# Calculated electron affinity and band gap for sheets that contain selenium

Values of electron affinity and band gap for 10 sheets that contain selenium are given below. They were computed with SIESTA using optB88-vdW. Crystal structures were relaxed with PBE+D3(BJ) before these calculations.

```json
[
  {"crystal": "HfSn3Se8", "form": "2 layers", "electron affinity (eV)": 5.934, "band gap (eV)": 0.3},
  {"crystal": "Sc2Te2Se", "form": "single layer", "electron affinity (eV)": 5.051, "band gap (eV)": 0.2},
  {"crystal": "BiSbTeSe2", "form": "3 layers", "electron affinity (eV)": 4.926, "band gap (eV)": 0.5},
  {"crystal": "Pt2Se3S", "form": "single layer", "electron affinity (eV)": 4.717, "band gap (eV)": 0.2},
  {"crystal": "In2SeS", "form": "single layer", "electron affinity (eV)": 4.574, "band gap (eV)": 1.8},
  {"crystal": "WSeS", "form": "4 layers", "electron affinity (eV)": 4.445, "band gap (eV)": 0.9},
  {"crystal": "BiSb3Te4Se2", "form": "2 layers", "electron affinity (eV)": 4.415, "band gap (eV)": 0.5},
  {"crystal": "MoSeS", "form": "2 layers", "electron affinity (eV)": 4.267, "band gap (eV)": 1.1},
  {"crystal": "WMoSe4", "form": "4 layers", "electron affinity (eV)": 4.195, "band gap (eV)": 0.9},
  {"crystal": "Ga2SeS", "form": "2 layers", "electron affinity (eV)": 3.944, "band gap (eV)": 1.8}
]
```

For the 5 entries that contain sulfur, the mean band gap is 1.2 eV. It is 0.5 eV for all other entries. Crystals with a larger band gap tend to have a smaller electron affinity. In2SeS and WMoSe4 do not follow this tendency. The band gap of In2SeS is larger (1.8 eV vs. 0.9 eV), yet its electron affinity is larger than that of WMoSe4 (4.574 eV vs. 4.195 eV).